# Table of densities of states near the Fermi level for crystals that contain oxygen

Listed are 18 crystals that contain oxygen with their densities of states near the Fermi level, as calculated in Quantum ESPRESSO with rev-vdW-DF2. Unlike the other columns, the mean atomic mass followed directly from the formula.

| crystal | structure | mean atomic mass (u) | DOS within 0.2 eV of the Fermi level (states/eV per atom) |
|---|---|---|---|
| ZnCu2SnO4 | P4mm | 46.90 | 0.29 |
| GaInO2 | P4mm | 54.14 | 0.22 |
| Ga2CuSiO6 | P-6m2 | 32.71 | 0.22 |
| CdSn3O4 | P4mm | 66.57 | 0.07 |
| CuPb2Cl2O2 | I4/mmm | 82.98 | 0.14 |
| Si6O | P-31m | 26.36 | 0.35 |
| Mg2CuCl2O2 | I4/mmm | 30.72 | 0.12 |
| CuO | P4/nmm | 39.77 | 0.48 |
| ZnSiPb2O5 | P3m1 | 65.32 | 0.12 |
| TiPbTeO2 | Pmm2 | 82.93 | 0.11 |
| SnPbBr2O2 | P4mm | 86.29 | 0.51 |
| Sn6O | P-31m | 104.04 | 0.55 |
| WGeO4 | P4/mmm | 53.41 | 0.52 |
| TaMoO4 | Pm | 56.82 | 0.31 |
| TiBrO | Pmmn | 47.92 | 0.54 |
| Cd2CuCl2O2 | I4/mmm | 55.89 | 0.17 |
| CdSnO2 | P4/nmm | 65.78 | 0.19 |
| Ge6O | P-31m | 64.54 | 0.50 |

Of the crystals listed, Sn6O had the highest density of states near the Fermi level, 0.55 states/eV per atom, and CdSn3O4 the lowest density of states near the Fermi level, 0.07 states/eV per atom. No clear relation between density of states near the Fermi level and mean atomic mass was found in this table. The 3 crystals that contain cadmium had a mean density of states near the Fermi level of 0.14 states/eV per atom, the others one of 0.33 states/eV per atom. Down the group (Si6O 0.35 states/eV per atom, Ge6O 0.50 states/eV per atom, Sn6O 0.55 states/eV per atom), the density of states near the Fermi level went up step by step.